**Volume per atom and Poisson's ratio of crystals that contain silver**

This table collects calculated volume per atom and Poisson's ratio for 10 crystals that contain silver, obtained with PBEsol in the unnamed code.

```
crystal,structure,volume per atom (Å³),Poisson's ratio
MgAg2SnTe3S,Cc,29.89,0.3621
In2Ag2TeSe3,C2,28.63,0.3718
In2Ag2TeSe3,Fmm2,28.60,0.3748
InAgSe2,P3m1,27.56,0.4076
SrIn2Ag,P4/mmm,24.63,0.3143
Ga2CuAgTe2S2,C2,23.60,0.3352
LuAg,CsCl type,21.52,0.3111
YAgGe,P-62m,19.94,0.2495
LiAg2Sn,Heusler,17.57,0.3714
Ag2H6SeSO10,P1,11.51,0.3807
```

In this set, the Poisson's ratio does not follow the volume per atom in any clear way. The values of volume per atom span from 29.89 Å³ for MgAg2SnTe3S down to 11.51 Å³ for Ag2H6SeSO10. The mean volume per atom is 27.68 Å³ for the 4 crystals that contain tellurium and 20.45 Å³ for the others.